## Computed maximum zone-centre phonon frequency without LO shift, minimum optical phonon frequency and density of states near the Fermi level of crystals of space group P3m1

The following table holds the maximum zone-centre phonon frequency without LO shift, minimum optical phonon frequency and density of states near the Fermi level of 18 crystals of space group P3m1. Each value was obtained from an LDA calculation in CP2K.

| crystal | max. phonon at Γ, no LO shift (cm⁻¹) | min. optical phonon at Γ (cm⁻¹) | DOS within 0.2 eV of the Fermi level (states/eV per atom) |
|---|---|---|---|
| Al2GaNi2 | 373 | 159 | 0.26 |
| Si3C | 720 | 141 | 0.22 |
| AlNiCu | 362 | 114 | 0.51 |
| Ga2PN | 579 | 89 | 0.08 |
| Si2Ge2SnC | 738 | 70 | 0.26 |
| AlBSbAs | 558 | 59 | 0.22 |
| In2PN | 502 | 58 | 0.13 |
| AlBBiAs | 716 | 52 | 0.37 |
| In2AsN | 490 | 48 | 0.19 |
| SiGe2Sn3 | 347 | 44 | 0.10 |
| SiSn | 359 | 43 | 0.11 |
| GaInAsN | 486 | 38 | 0.34 |
| Ti2Se3S | 368 | 37 | 0.30 |
| In2SbN | 473 | 34 | 0.37 |
| InBSb2 | 521 | 34 | 0.23 |
| CdSiSb2 | 342 | 31 | 0.44 |
| Al2InBiAs2 | 337 | 27 | 0.16 |
| Al2Sb2AsP3 | 441 | −43 | 0.37 |

The density of states near the Fermi level is highest for AlNiCu (0.51 states/eV per atom). It is lowest for Ga2PN (0.08 states/eV per atom). In these data, the minimum optical phonon frequency and the density of states near the Fermi level appear unrelated. The 3 crystals that contain tin have a mean density of states near the Fermi level of 0.16 states/eV per atom. The others average 0.28 states/eV per atom. The series In2PN 0.13 states/eV per atom, In2AsN 0.19 states/eV per atom, In2SbN 0.37 states/eV per atom replaces one element by its heavier homologues. Each replacement raises the density of states near the Fermi level. Negative entries in the phonon table are to be read as imaginary frequencies. An imaginary frequency indicates that the structure is unstable in the given form.